**Calculated band gaps for crystals that contain lead**

For 15 crystals that contain lead the calculated band gaps are given below. The calculations used PBEsol and were run in CP2K 2026.2. The structures used here come from earlier relaxations with r2SCAN. The mean atomic mass is fixed by the formula and is not an output of the calculations.

```
crystal      structure  band gap (eV)  mean atomic mass (u)
CaTi2PbO6         Pmm2          2.309                 43.90
Na2SrPbS4        I-42m          1.704                 58.63
WPbO4           I4_1/a          3.130                 75.84
Mg3SnPb2Se6       C2/m          0.426                 89.99
BaSn2PbO6         Amm2          0.941                 67.79
BaTi2PbO6         Amm2          2.181                 53.63
SrTi2PbO6       P4/mmm          1.838                 48.65
ScNbPb2O6         Pmm2          2.305                 64.83
HfSnPb2O6       P4/mmm          2.310                 80.76
ZrTi2Pb3O9      P4/mmm          1.474                 63.50
Ti2SnPbO6       P4/mmm          1.120                 51.76
SrTi2PbO6         Pmm2          1.974                 48.65
NaHfNbPbO6       F-43m          2.540                 59.76
Zr2HfPb3O9        Cmmm          2.346                 75.10
MgTi2PbO6         Pmm2          2.538                 42.32
```

There is no clear link between band gap and mean atomic mass in this set. Of all entries, WPbO4 shows the largest band gap (3.130 eV) and Mg3SnPb2Se6 the smallest (0.426 eV).